Table of formation energy, mean nearest-neighbour distance, shear modulus and density for crystals of space group P3m1 that contain silver

The table lists formation energy, mean nearest-neighbour distance, shear modulus and density for 12 crystals of space group P3m1 that contain silver, calculated with r2SCAN in the unnamed plane-wave code.

| crystal | formation energy (eV/atom) | mean nearest-neighbour distance (Å) | shear modulus (GPa) | density (g/cm³) |
|---|---|---|---|---|
| Cu2AgRu | 0.2969 | 2.579 | 53.24 | 10.26 |
| AlCuAg2 | -0.0001 | 2.641 | 35.64 | 8.26 |
| Al3CuAg | -0.0524 | 2.502 | 39.75 | 5.21 |
| AgGaS2 | -0.5086 | 2.444 | 21.48 | 5.31 |
| AlAgS2 | -0.8600 | 2.412 | 34.26 | 4.50 |
| TiAlAg | -0.0404 | 2.823 | 44.76 | 6.10 |
| GaCuAg | 0.0683 | 2.613 | 25.21 | 8.89 |
| Ag2RhIr | 0.1675 | 2.696 | 66.63 | 13.72 |
| AlCuAgIr | -0.1376 | 2.569 | 66.76 | 11.27 |
| CuAgRhIr | 0.1623 | 2.655 | 74.85 | 13.59 |
| AgRh2Ru | 0.2156 | 2.646 | 76.56 | 11.85 |
| AgPt2Ru | 0.1726 | 2.705 | 66.34 | 16.23 |

The density ranges from 4.50 g/cm³ for AlAgS2 to 16.23 g/cm³ for AgPt2Ru. The density and the shear modulus tend to increase together across the table. Counterexample: GaCuAg, density 8.89 g/cm³, shear modulus 25.21 GPa, against Al3CuAg, density 5.21 g/cm³, shear modulus 39.75 GPa. The density is higher for GaCuAg, the shear modulus lower. 3 entries contain rhodium. Their density averages 13.05 g/cm³, compared with 8.45 g/cm³ for the others.